## Crystals that contain chlorine: shear modulus and band gap

Calculation setup: rev-vdW-DF2, code Quantum ESPRESSO. The table gives shear modulus and band gap for 10 crystals that contain chlorine.

| crystal | shear modulus (GPa) | band gap (eV) |
|---|---|---|
| AuCl (P4_2/ncm) | 6.5 | 1.73 |
| LaTeCl (P6_3mc) | 16.6 | 2.15 |
| HgCl (I4/mmm) | 7.5 | 2.25 |
| TlCl (Cmcm) | 6.6 | 2.30 |
| SnCl4 (P-43m) | 4.4 | 2.58 |
| CdCl2 (R-3m) | 10.2 | 3.24 |
| ScAlCl6 (R3) | 10.2 | 3.66 |
| PCl3 (P6_3) | 3.8 | 3.79 |
| BeCl2 (CdI2 type) | 16.0 | 5.75 |
| BeCl2 (Ibam) | 8.0 | 6.34 |

I see no consistent connection between band gap and shear modulus in these data.